Computed mean nearest-neighbour distance and work function for films with (100) faces

Here we collect mean nearest-neighbour distance and work function of 10 films with (100) faces, each value calculated with PBE using VASP.

```
crystal         crystal structure                     film  mean nearest-neighbour distance (Å)  work function (eV)
CuSe2(100)                   Pnnm                    5.1 Å                                2.380                5.08
OsB2(100)                    Pmmn                    7.2 Å                                1.901                5.07
Ga2SbAsP2(100)               Imm2                    7.8 Å                                2.465                4.87
TiCoSi(100)                  Pnma                   12.2 Å                                2.352                4.80
PtGe2(100)                      –  12 Å, Ge at the surface                                2.483                4.73
ZnAl4Pd(100)                 I422                    6.2 Å                                2.553                4.39
TaAl3(100)                 I4/mmm                    5.8 Å                                2.723                4.38
YNi2B2C(100)               I4/mmm                    7.1 Å                                1.835                4.10
Hf3CN2(100)                  C2/m                    4.9 Å                                2.230                3.76
Sc2Ni2Sn(100)              P4/mbm                    3.6 Å                                2.520                3.29
```

The work function is largest for CuSe2(100) (5.08 eV) and smallest for Sc2Ni2Sn(100) (3.29 eV). For this set, knowing the mean nearest-neighbour distance tells us little about the work function.